Crystals of space group I4mm and their band gaps

For 13 crystals of space group I4mm, the table gives band gaps. The values come from WC calculations run in Quantum ESPRESSO. The crystal structures were relaxed beforehand with PBEsol. The mean atomic mass follows directly from each formula and is not a result of the calculations.

```
crystal	band gap (eV)	mean atomic mass (u)
LaYMgO4	2.704	45.2
LaMgScO4	2.737	38.9
BaTi2PbO6	1.966	53.6
Na4Zn4SiSe2C	0.894	46.0
MoSiGe	0.000	65.6
TaVS5	0.000	56.0
BaNi2AsP	0.000	72.1
HfNb2Mo2N5	0.000	62.6
ZrTiPb2O6	2.200	64.9
HfTa2Nb2N5	0.000	79.6
TiNbCu3	0.000	66.3
Sr2ZrTi2SnPb2O12	1.814	54.4
ScAlGaN3	0.756	30.6
```

For the 5 entries that contain oxygen, the mean band gap comes to 2.284 eV, while the rest come to 0.206 eV. As a rule, the entries with a larger band gap are those with a lower mean atomic mass. ZrTiPb2O6 and ScAlGaN3 go against this: ZrTiPb2O6 has the larger band gap of the two (2.200 eV against 0.756 eV), yet its mean atomic mass is higher, 64.9 u against 30.6 u.